### Table of distance to the site's neighbours and change in volume per atom for point defects in crystals that contain boron

Using GPAW 26.7.0 with r2SCAN, I obtained distance to the site's neighbours and change in volume per atom for 16 point defects in crystals that contain boron. These are listed in the table.

```
crystal      crystal structure                      defect  mean distance to neighbours (Å)  change in volume (%)
GaBSb2                     R3m                    12.5% Ge                             2.32                -3.801
Ti2ReB2                 P4/mbm                       25% F                             2.01                 3.922
AlB3N4                   P-4m2                    16.7% Hg                             2.05                16.652
YRu3B2                  P6/mmm                       25% C                             2.15                -1.201
Ga4B2Sb3As3               P3m1                      25% Sn                             2.93                 4.508
B6O                       R-3m                       25% N                             1.47                 0.450
MoB2                    P6/mmm  Al-doped, cell of 24 atoms                             2.01                 5.253
BAs                zinc blende                     3.7% Te                             2.22                 1.097
SrB6                     Pm-3m  Ca-doped, cell of 56 atoms                             3.07                -0.466
LaAl2Ru2B               P4/mmm                       25% C                             2.04                -0.749
VB2                     P6/mmm                       25% W                             2.33                 3.262
GaB2As3                   Imm2                       25% C                             2.10                -0.489
BaB6                     Pm-3m  La-doped, cell of 28 atoms                             3.11                -2.383
Ta3Nb3B4C2               P-3m1  Cl-doped, cell of 36 atoms                             2.58                 3.354
Al2BP3                    P3m1                    16.7% Se                             2.48                 0.779
CaB6                     Pm-3m  Sr-doped, cell of 28 atoms                             3.05                 0.985
```

I find the largest distance to the site's neighbours for La-doped BaB6 (3.11 Å) and the smallest for B6O with 25% N (1.47 Å). I see no clear relation between the change in volume per atom and the distance to the site's neighbours in this table.